### A table of change in volume per atom, distance to the site's neighbours and density of states near the Fermi level for point defects in crystals that contain selenium

Below you will find 10 point defects in crystals that contain selenium. Their change in volume per atom, distance to the site's neighbours and density of states near the Fermi level were calculated with r2SCAN+D3(BJ), and VASP 6.6.1 was the program used.

| crystal | crystal structure | defect | change in volume (%) | mean distance to neighbours (Å) | DOS within 0.4 eV of the Fermi level (states/eV per atom) |
|---|---|---|---|---|---|
| ZrHfTeSe3 | P3m1 | S-doped, cell of 24 atoms | -1.257 | 2.535 | 0.11 |
| Zr2Pt3Se7S3 | P3m1 | 4.76% As | -1.230 | 2.476 | 0.15 |
| Pt2SnSe6 | P-3m1 | Sb-doped, cell of 36 atoms | -0.345 | 2.627 | 0.16 |
| ZrHfTe2Se2 | P-3m1 | In-doped, cell of 24 atoms | 1.613 | 2.941 | 0.21 |
| ZrHf3Te4Se4 | P3m1 | Sb-doped, cell of 36 atoms | -0.455 | 2.885 | 0.21 |
| TiSe2 | CdI2 type | 5.56% As | -1.247 | 2.523 | 0.23 |
| Pt3TeSe4S | Cm | Br-doped, cell of 27 atoms | 0.938 | 2.705 | 0.29 |
| Pt2Se3S | Pm | 25% Sb | 6.029 | 2.661 | 0.35 |
| TiMoTe2Se2 | P3m1 | Br-doped, cell of 24 atoms | 0.328 | 2.651 | 0.36 |
| Pt2TeSe3 | P3m1 | 8.33% I | 2.529 | 2.743 | 0.36 |

Even with almost the same change in volume per atom, -1.257 % for S-doped ZrHfTeSe3 and -1.247 % for TiSe2 with 5.56% As, these two crystals differ clearly in density of states near the Fermi level, at 0.11 states/eV per atom and 0.23 states/eV per atom. As a general pattern, the density of states near the Fermi level tends to be higher where the change in volume per atom is larger. Some crystals may not follow it. Not every pair follows it. Compare Sb-doped Pt2SnSe6 and TiSe2 with 5.56% As: the change in volume per atom of Sb-doped Pt2SnSe6 is -0.345 %, that of TiSe2 with 5.56% As is -1.247 %, but for the density of states near the Fermi level we find 0.16 states/eV per atom for Sb-doped Pt2SnSe6 and 0.23 states/eV per atom for TiSe2 with 5.56% As, so the density of states near the Fermi level of Sb-doped Pt2SnSe6 is lower. Splitting the table into two groups helps. Those that contain zirconium, 4 crystals in all, average 0.17 states/eV per atom in density of states near the Fermi level, compared with 0.29 states/eV per atom for the rest.